For 10 crystals of space group P1 I calculated the band gap and formation energy with PBEsol, using ABINIT 10.8.3. The results are in the table.

```
crystal      band gap (eV)  formation energy (eV/atom)
Sc2TaNbO8            2.755                     -3.2157
YSc2InN4             0.715                     -1.4362
ZnCuAgSnSe4          0.000                     -0.3345
AlBP2                0.641                     -0.2420
Ga4SbAs2P            0.271                     -0.2585
MgAg2SiS4            1.247                     -0.6526
ScAl6GaN8            3.597                     -1.3976
Al6GaBP8             1.215                     -0.4589
ZrSiGe2O8            4.181                     -2.3082
Cs2BiSbO4            2.184                     -1.4314
```

The lowest formation energy belonged to Sc2TaNbO8 (-3.2157 eV/atom) and the highest formation energy to AlBP2 (-0.2420 eV/atom). The band gap and the formation energy tended to move in opposite directions: where the band gap was larger, the formation energy was mostly lower.

This did not hold for AlBP2 compared with ZnCuAgSnSe4. With a larger band gap of 0.641 eV against 0.000 eV, AlBP2 still had a higher formation energy, -0.2420 eV/atom against -0.3345 eV/atom. I split the table into the 3 crystals that contain oxygen and the remainder. The mean formation energy was -2.3184 eV/atom for the first group and -0.6829 eV/atom for the second.